Results on elastic constant C12 and density for crystals of space group Pm-3m

The table below lists the elastic constant C12 and density of 10 crystals of space group Pm-3m, as calculated with PBE in VASP.

| crystal | C12 (GPa) | density (g/cm³) |
|---|---|---|
| Ca3PF3 | 18 | 2.320 |
| Sc3AlN | 51 | 3.382 |
| Sc3InC | 41 | 4.593 |
| Sc3InN | 53 | 4.890 |
| GaBi3Br3 | 15 | 6.693 |
| Y3PbC | 33 | 6.788 |
| CdNi3C | 124 | 8.634 |
| TaMo3C4 | 166 | 10.090 |
| Ni3HgC | 134 | 11.017 |
| HgPd3C | 133 | 11.933 |

On the whole, elastic constant C12 and density move in the same direction across the table, although individual crystals depart from this. Sc3AlN and GaBi3Br3 form an exception: the higher elastic constant C12 belongs to Sc3AlN (51 GPa, compared with 15 GPa), whereas its density (3.382 g/cm³) is lower than that of GaBi3Br3 (6.693 g/cm³). At the upper end of the range, TaMo3C4 reaches an elastic constant C12 of 166 GPa. At the lower end stands GaBi3Br3, with 15 GPa. Taking separately the 6 crystals that contain carbon, one obtains a mean elastic constant C12 of 105 GPa. The other crystals give a mean of 34 GPa.